The shear modulus, density and lattice parameter a in the following table are calculated values. They were obtained with PET-MAD-S 1.6 in UPET 0.3.1 for 15 crystals of space group Fm-3m that contain chlorine. Unlike the other columns, the mean atomic mass comes straight from the formula and not from the calculations.

| crystal | mean atomic mass (u) | shear modulus (GPa) | density (g/cm³) | a (Å) |
|---|---|---|---|---|
| K6CdCl8 | 42.0 | 10 | 2.17 | 12.449 |
| Cs2CdPbCl6 | 79.8 | 12 | 4.07 | 10.921 |
| Cs2NaSbCl6 | 62.3 | 12 | 3.30 | 10.783 |
| Cs2NaYCl6 | 59.0 | 13 | 3.16 | 10.745 |
| Cs2LiLaCl6 | 62.4 | 11 | 3.37 | 10.713 |
| Cs2NaScCl6 | 54.6 | 15 | 3.14 | 10.494 |
| Cs2AgAsCl6 | 66.1 | 14 | 3.86 | 10.436 |
| Li6CdCl8 | 29.2 | 19 | 2.61 | 10.363 |
| Cs2PtCl6 | 74.8 | 7 | 4.05 | 10.337 |
| Cs2NaAlCl6 | 52.8 | 15 | 3.22 | 10.291 |
| Li6MgCl8 | 23.3 | 20 | 2.14 | 10.275 |
| Cs2WCl6 | 73.6 | 8 | 4.10 | 10.238 |
| Rb2PtCl6 | 64.3 | 8 | 3.84 | 10.004 |
| Rb2WCl6 | 63.1 | 6 | 3.87 | 9.909 |
| K2PtCl6 | 54.0 | 8 | 3.42 | 9.806 |

With 20 GPa, the shear modulus of Li6MgCl8 is the highest in this table. The shear modulus of Rb2WCl6, 6 GPa, is the lowest. As a tendency, a crystal with a higher shear modulus has a lower density. Cs2AgAsCl6 and K6CdCl8 go against this tendency. The shear modulus is 14 GPa for Cs2AgAsCl6 and 10 GPa for K6CdCl8, so it is higher for Cs2AgAsCl6, but the density of Cs2AgAsCl6 is higher: 3.86 g/cm³ compared with 2.17 g/cm³. If you split the table into the 3 crystals that contain lithium and the rest, the mean shear modulus is 17 GPa for the first group and 11 GPa for the second.